For 13 crystals that contain indium, the minimum direct gap, density and volume per atom were calculated with PBEsol in VASP 6.6.1, and the results are collected in the following table. The mean atomic mass given in the table is not a result of the calculations but follows directly from the formula.

```
crystal             mean atomic mass (u)  minimum direct gap (eV)  density (g/cm³)  volume per atom (Å³)
InTl2I3 (Cmmm)                       151                     1.24            7.131                  35.1
In3AsP2 (Pmm2)                        80                     0.20            5.064                  26.3
In7As2P5 (C2)                         79                     0.28            5.025                  26.2
Al2In3As2P3 (Cm)                      64                     0.89            4.394                  24.2
Ga3InB2P6 (P3m1)                      44                     0.16            4.114                  17.9
ScIn3N4 (P-43m)                       56                     1.12            6.093                  15.2
BaHfIn2O6 (P4/mmm)                    64                     1.73            7.862                  13.5
Li3InF6 (Fm-3m)                       25                     4.95            3.279                  12.6
GaIn3O6 (R32)                         51                     1.43            7.073                  12.0
AlIn3N4 (Pm-3m)                       53                     1.55            7.587                  11.7
ScAlInN3 (Imm2)                       38                     2.04            5.875                  10.8
Sc3Al3In2N8 (C2/m)                    35                     1.58            5.473                  10.6
InF3 (Fm-3m)                          43                     1.45            7.277                   9.8
```

The largest minimum direct gap in the table is found for Li3InF6 (4.95 eV), and the smallest minimum direct gap for Ga3InB2P6 (0.16 eV). As a rule, though not without exceptions, the crystals with the larger minimum direct gaps are those with the smaller volumes per atom. An exception is provided by Li3InF6 and InF3. The minimum direct gap is larger for Li3InF6, at 4.95 eV compared with 1.45 eV, yet the volume per atom of Li3InF6 is larger, at 12.6 Å³ compared with 9.8 Å³. The mean minimum direct gap is 0.38 eV among the 4 crystals that contain phosphorus and 1.90 eV among the remaining ones.